## Table: Drude plasma energies of crystals of the CsCl type

I've put the Drude plasma energies of 11 crystals of the CsCl type into the table below. The figures come from LDA calculations run in FLEUR MaX-R8.1. These calculations start from structures relaxed earlier with PBEsol. I worked out the mean atomic mass from each formula, so it isn't a product of the calculations.

```
crystal  Drude plasma energy (eV)  mean atomic mass (u)
TiMo                         8.69                    72
BaZn                         5.09                   101
NbMo                         8.57                    94
AlRh                         4.93                    65
ScRu                         7.55                    73
MgAg                         8.53                    66
CuPd                         5.98                    85
TaMo                         8.24                   138
MgPd                         7.63                    65
AlNi                         7.31                    43
ScPt                         7.29                   120
```

The mean atomic mass and the Drude plasma energy seem to vary quite independently of each other in these crystals. Compare AlRh and MgAg: nearly equal in mean atomic mass (65 u, 66 u), yet clearly apart in Drude plasma energy (4.93 eV, 8.53 eV). TiMo has the highest Drude plasma energy in the table, at 8.69 eV, and AlRh the lowest, at 4.93 eV. Averaged over the 3 crystals that contain molybdenum, the Drude plasma energy is 8.50 eV. For the others it is 6.79 eV.